# Results for crystals that contain carbon: density, density of states near the Fermi level and volume per atom

This table holds calculated values of the density, density of states near the Fermi level and volume per atom for 9 crystals that contain carbon, obtained with r2SCAN+D3(BJ) in VASP.

| crystal | density (g/cm³) | DOS within 0.2 eV of the Fermi level (states/eV per atom) | volume per atom (Å³) |
|---|---|---|---|
| LiC (rock salt) | 1.67 | 0.546 | 9.413 |
| LiC (P6_3/mmc) | 1.42 | 0.413 | 11.059 |
| Sn2CS2 (I4/mmm) | 5.79 | 0.260 | 17.979 |
| SiC (WC type) | 3.76 | 0.257 | 8.861 |
| Si2GeC (P3m1) | 3.90 | 0.181 | 15.005 |
| Ge2PbC3 (P3m1) | 7.44 | 0.167 | 14.443 |
| Si4GeC3 (P-43m) | 3.65 | 0.123 | 12.562 |
| Ge3C (P3m1) | 5.60 | 0.076 | 17.038 |
| SiAs2C (Pmn2_1) | 4.66 | 0.051 | 16.918 |

- Ge2PbC3 has the highest density in the table, 7.44 g/cm³, and LiC (P6_3/mmc) has the lowest, 1.42 g/cm³.
- Crystals with a higher density tend to have a larger volume per atom as well, though the relation is not strict.
- The tendency does not hold for SiC and LiC (P6_3/mmc). With 3.76 g/cm³ against 1.42 g/cm³, SiC has the higher density, yet its volume per atom is smaller: 8.861 Å³ against 11.059 Å³.
- The same happens for Ge2PbC3 and Ge3C. Here Ge2PbC3 has the higher density of the two, 7.44 g/cm³ against 5.60 g/cm³ for Ge3C, and yet its volume per atom is smaller, at 14.443 Å³ compared with 17.038 Å³.
- Density depends only on the mean atomic mass and the volume per atom. In units of u and Å³, the density in g/cm³ is 1.6605 times mass over volume.
- The 4 crystals that contain germanium have a mean density of 5.15 g/cm³, the others a mean of 3.46 g/cm³.